For 11 crystals that contain iron, the density and mean nearest-neighbour distance were calculated with CHGNet 0.3.0 in the chgnet package and are given in the table. Unlike the other columns, the mean atomic mass needs no calculation beyond the formula.

\begin{tabular}{lrrrr}
\hline
crystal & structure & density (g/cm³) & mean nearest-neighbour distance (Å) & mean atomic mass (u) \\
\hline
Ti2FeRuO6 & R3 & 5.378 & 1.957 & 34.86 \\
FeN & rock salt & 6.878 & 2.035 & 34.93 \\
ZnFe4GeO8 & F-43m & 5.223 & 1.944 & 34.96 \\
SrFeO3 & cubic perovskite & 5.299 & 2.120 & 38.29 \\
Sr3FeTeO7 & I4mm & 5.283 & 2.139 & 46.52 \\
Fe5Co3 & Im-3m & 8.244 & 2.462 & 57.00 \\
Fe3Co2 & R-3m & 8.336 & 2.436 & 57.08 \\
LaFeNi4 & P-6m2 & 8.178 & 2.533 & 71.59 \\
FeRu & CsCl type & 10.167 & 2.553 & 78.46 \\
FeSb & NiAs type & 8.354 & 2.567 & 88.80 \\
FeSb2 & Pnnm & 8.178 & 2.584 & 99.79 \\
\hline
\end{tabular}

The highest density in the table belongs to FeRu (10.167 g/cm³), the lowest to ZnFe4GeO8 (5.223 g/cm³). Where the density is higher, the mean nearest-neighbour distance is mostly larger too. Fe3Co2 goes against this: its density is higher than that of FeSb2 (8.336 g/cm³ against 8.178 g/cm³), yet its mean nearest-neighbour distance is smaller (2.436 Å against 2.584 Å). Averaged over the 4 crystals that contain oxygen, the density is 5.296 g/cm³. For the remaining crystals it is 8.334 g/cm³.